### Density and lattice parameter a of crystals of space group Ama2 that contain selenium: calculated values

Listed below are 7 crystals of space group Ama2 that contain selenium with their density and lattice parameter a. These are calculated values, obtained with PET-MAD-S 1.6 in UPET 0.3.1. I should add that the mean atomic mass comes from the formula, not from the calculations.

| crystal | density (g/cm³) | mean atomic mass (u) | a (Å) |
|---|---|---|---|
| KTaCu2Se4 | 5.251 | 82.88 | 7.700 |
| ZnGa2Se4 | 5.079 | 74.39 | 7.880 |
| ZnCu2GeSe4 | 5.521 | 72.62 | 7.942 |
| In2CdSe4 | 5.310 | 93.99 | 8.389 |
| CdAg2SnSe2S2 | 5.202 | 83.62 | 8.440 |
| CuAg2AsSe4 | 5.856 | 83.76 | 9.415 |
| BaHgGeSe4 | 5.606 | 103.78 | 11.410 |

Crystals with a larger lattice parameter a tend, on the whole, to have a higher mean atomic mass as well. For ZnCu2GeSe4 and KTaCu2Se4 the tendency is reversed. The lattice parameter a is 7.942 Å for ZnCu2GeSe4 and 7.700 Å for KTaCu2Se4, while the mean atomic mass is 72.62 u and 82.88 u, so that the mean atomic mass of ZnCu2GeSe4 is lower despite its larger lattice parameter a. Of the crystals in the table, BaHgGeSe4 has the largest lattice parameter a, at 11.410 Å, and KTaCu2Se4 has the smallest lattice parameter a, at 7.700 Å.